### Calculated gap between filled and empty levels and maximum shift of a host atom of point defects in crystals that contain oxygen

Listed below are 8 point defects in crystals that contain oxygen together with their gap between filled and empty levels and maximum shift of a host atom, as calculated with r2SCAN in VASP.

```
crystal    crystal structure                                      defect  gap between filled and empty levels (eV)  max. shift of a host atom (Å)
LaP3O9                C222_1   O vacancy (site 4 of 5), cell of 25 atoms                                     4.615                           0.28
Al2SiO5                  P-1  Al vacancy (site 4 of 4), cell of 31 atoms                                     0.224                           0.20
Au2O                   Pn-3m           Au interstitial, cell of 25 atoms                                     0.000                           1.53
ZrSn3O8                 Immm   O vacancy (site 1 of 3), cell of 23 atoms                                     0.797                           0.16
Mg4ZnCdO6                 Cm           Cd interstitial, cell of 37 atoms                                     1.283                           2.09
MgO                 wurtzite           Cu interstitial, cell of 37 atoms                                     0.000                           0.15
SrZrTeO6                P312                 O vacancy, cell of 26 atoms                                     2.619                           0.36
SrWO4                 I4_1/a                 W vacancy, cell of 23 atoms                                     2.006                           0.55
```

No clear connection between the gap between filled and empty levels and the maximum shift of a host atom emerges from these data.